## Ionisation energy, electron affinity and band gap across films that contain antimony

The table lists 8 films that contain antimony with their ionisation energy, electron affinity and band gap. I calculated all values with PBEsol in VASP. I used structures that had already been relaxed with r2SCAN.

| crystal | crystal structure | film | ionisation energy (eV) | electron affinity (eV) | band gap (eV) |
|---|---|---|---|---|---|
| In6SbAs2P3(10-10) | P31m | 19.5 Å | 4.79 | 4.3 | 0.455 |
| InSb(110) | zinc blende | 11.6 Å | 4.55 | 4.0 | 0.530 |
| Ga2SbAs(11-20) | P3m1 | 10.6 Å | 4.85 | 4.1 | 0.782 |
| AlGa2In2Sb5(11-20) | R3m | 4.5 Å | 4.94 | 3.8 | 1.109 |
| GaSb(10-10) | wurtzite | 3.8 Å | 4.99 | 3.8 | 1.187 |
| Al6SbAs3P2(010) | Cm | 12.1 Å | 5.26 | 3.9 | 1.364 |
| CdSiSbN(11-20) | P3m1 | 3.9 Å | 4.95 | 3.3 | 1.643 |
| PbSbAsO6(11-20) | P312 | 7.8 Å | 7.19 | 4.6 | 2.601 |

I see a tendency for a larger band gap to go with a higher ionisation energy. It is not without exceptions. I note an exception in InSb(110) and In6SbAs2P3(10-10). The band gap is 0.530 eV for InSb(110) and 0.455 eV for In6SbAs2P3(10-10), and the ionisation energy is 4.55 eV and 4.79 eV, so the ionisation energy of InSb(110) is lower. Of all entries, PbSbAsO6(11-20) shows the largest band gap, 2.601 eV. At the other end is In6SbAs2P3(10-10), with 0.455 eV.